Crystals that contain gold: volume per atom and density

Take 10 crystals that contain gold. Their volume per atom and density, as listed below, were obtained from PBEsol+D3(BJ) calculations in GPAW. The mean atomic mass is the exception among the columns. It follows from the formula alone.

| crystal | structure | volume per atom (Å³) | mean atomic mass (u) | density (g/cm³) |
|---|---|---|---|---|
| AlAuO2 | P6_3/mmc | 11.014 | 64.0 | 9.647 |
| Ca3AuN | Pm-3m | 20.843 | 66.2 | 5.277 |
| Li2AuGe | F-43m | 13.937 | 70.9 | 8.444 |
| Ga2Au2TeS3 | C2 | 21.950 | 94.6 | 7.160 |
| Mg2AlAuTe4 | I-42m | 30.207 | 97.9 | 5.380 |
| InCu2Au | F-43m | 14.768 | 109.7 | 12.337 |
| Ag2AuSn | P-6m2 | 18.006 | 132.9 | 12.252 |
| AlAu2 | I4/mmm | 15.758 | 140.3 | 14.785 |
| In2Au | antifluorite | 22.219 | 142.2 | 10.627 |
| Ag2AuBi | P-6m2 | 19.508 | 155.4 | 13.230 |

AlAu2 has the highest density here, 14.785 g/cm³. Ca3AuN has the lowest, 5.277 g/cm³. The density and the mean atomic mass tend to move together. A higher density usually comes with a higher mean atomic mass. There can be exceptions.

Not every pair follows this. For AlAuO2, the density is 9.647 g/cm³, above the 5.380 g/cm³ of Mg2AlAuTe4. But the mean atomic mass of AlAuO2 is 64.0 u, which is lower than the 97.9 u of Mg2AlAuTe4. Here Mg2AlAuTe4 loses to AlAuO2 in density. Its atoms are heavier, so that cannot be it. Its atoms take more room, at 30.207 Å³ each against 11.014 Å³. Since density is mean atomic mass over volume per atom, that settles it.